## Crystals with the half-Heusler structure that contain bismuth: lattice parameter a and density of states near the Fermi level

For 13 crystals with the half-Heusler structure that contain bismuth I give here the lattice parameter a and density of states near the Fermi level. The values come from my own calculations with r2SCAN, run in VASP 6.6.1.

```
crystal	a (Å)	DOS within 0.2 eV of the Fermi level (states/eV per atom)
CaCuBi	6.65	0.04
LuPtBi	6.63	0.05
CaAuBi	6.91	0.10
MgCuBi	6.37	0.16
MgAgBi	6.67	0.18
MgPdBi	6.46	0.38
InNiBi	6.38	0.39
InIrBi	6.53	0.45
MgNiBi	6.21	0.47
ErNiBi	6.42	0.55
InAuBi	6.84	0.58
CaHgBi	7.23	0.65
TmNiBi	6.44	2.95
```

I find the highest density of states near the Fermi level for TmNiBi and the lowest for CaCuBi, at 2.95 states/eV per atom and 0.04 states/eV per atom respectively. Sorting the crystals by lattice parameter a brings no clear order into their density of states near the Fermi level.